**Work function and surface energy for a set of films with (010) faces**

For this report I calculated the work function and surface energy of 9 films with (010) faces, using PBE in GPAW 26.7.0, and the results are gathered in the table below.

```
crystal          crystal structure    film  work function (eV)  surface energy (J/m²)
ZnAg2SnO4(010)                C2/m   4.8 Å               5.155                   0.89
NiCu2(010)                    Immm   5.4 Å               4.775                   1.78
NiPtSiGe(010)               Pmc2_1  11.9 Å               4.658                   1.72
PdPtGe2(010)                Pmn2_1  17.4 Å               4.631                   1.29
PdSi(010)                     Pnma   3.5 Å               4.581                   1.24
ZrHfCo4Si4(010)               C2/m   7.5 Å               4.544                   2.57
GaAlSb2(010)                    Cm   8.4 Å               4.418                   0.39
AlAu(010)                   P2_1/m   5.2 Å               4.272                   0.95
TaNb2C3(010)                  Immm   4.5 Å               3.317                   1.62
```

Knowing the surface energy of a crystal in this table does not say much about its work function. Of the crystals in the table, ZnAg2SnO4(010) has the largest work function (5.155 eV) and TaNb2C3(010) has the smallest work function (3.317 eV).